## Data set of maximum zone-centre phonon frequency without LO shift and mean nearest-neighbour distance for crystals of space group I4mm

This data set lists the maximum zone-centre phonon frequency without LO shift and mean nearest-neighbour distance of 8 crystals of space group I4mm, all calculated with SevenNet-l3i5 in SevenNet 0.13.0.

\begin{tabular}{lrr}
\hline
crystal & max. phonon at Γ, no LO shift (cm⁻¹) & mean nearest-neighbour distance (Å) \\
\hline
ZnSn2PbO4 & 455.74 & 2.177 \\
InBiSeO2 & 483.88 & 2.426 \\
GaIn4As4N & 514.56 & 2.526 \\
CaHfCuO4 & 673.62 & 2.043 \\
Sr3FeWO7 & 715.44 & 2.119 \\
YSc4Al2N7 & 780.21 & 2.108 \\
ZrMoO5 & 939.20 & 1.889 \\
WSiO5 & 1019.44 & 1.737 \\
\hline
\end{tabular}

GaIn4As4N has the largest mean nearest-neighbour distance in this set, 2.526 Å, while WSiO5 has the smallest, 1.737 Å. As a general tendency, the mean nearest-neighbour distance is smaller where the maximum zone-centre phonon frequency without LO shift is higher. GaIn4As4N and ZnSn2PbO4 go against this tendency. The maximum zone-centre phonon frequency without LO shift of GaIn4As4N (514.56 cm⁻¹) is higher than that of ZnSn2PbO4 (455.74 cm⁻¹), yet its mean nearest-neighbour distance (2.526 Å) is larger than the mean nearest-neighbour distance of ZnSn2PbO4 (2.177 Å).